# Values of band gap and elastic constant C11 for crystals that contain oxygen

Listed here are 14 crystals that contain oxygen together with their band gap and elastic constant C11. All values were obtained from r2SCAN+D3(BJ) calculations carried out in the unnamed code.

```json
[
  {"crystal": "CeSeO", "structure": "half-Heusler", "band gap (eV)": 1.13, "C11 (GPa)": 156.67},
  {"crystal": "LiWO3", "structure": "R-3c", "band gap (eV)": 0.00, "C11 (GPa)": 298.63},
  {"crystal": "MgTiO3", "structure": "R-3", "band gap (eV)": 4.08, "C11 (GPa)": 352.12},
  {"crystal": "NaNbO3", "structure": "R-3", "band gap (eV)": 4.59, "C11 (GPa)": 221.04},
  {"crystal": "MgGeO3", "structure": "R-3", "band gap (eV)": 4.96, "C11 (GPa)": 389.96},
  {"crystal": "Al2O3", "structure": "R-3", "band gap (eV)": 6.99, "C11 (GPa)": 499.52},
  {"crystal": "LaIO", "structure": "P4/nmm", "band gap (eV)": 3.76, "C11 (GPa)": 108.30},
  {"crystal": "Lu2O3", "structure": "R-3", "band gap (eV)": 4.28, "C11 (GPa)": 296.28},
  {"crystal": "TeCO", "structure": "R3m", "band gap (eV)": 3.09, "C11 (GPa)": 9.59},
  {"crystal": "ScGaAu2O4", "structure": "P-3m1", "band gap (eV)": 0.63, "C11 (GPa)": 233.20},
  {"crystal": "MgSnO3", "structure": "R-3", "band gap (eV)": 3.60, "C11 (GPa)": 313.56},
  {"crystal": "CSO", "structure": "R3m", "band gap (eV)": 5.11, "C11 (GPa)": 10.97},
  {"crystal": "Y2O3", "structure": "Ia-3", "band gap (eV)": 4.71, "C11 (GPa)": 225.02},
  {"crystal": "YIO", "structure": "P4/nmm", "band gap (eV)": 3.91, "C11 (GPa)": 137.68}
]
```

No clear relation between the band gap and the elastic constant C11 is apparent in this table.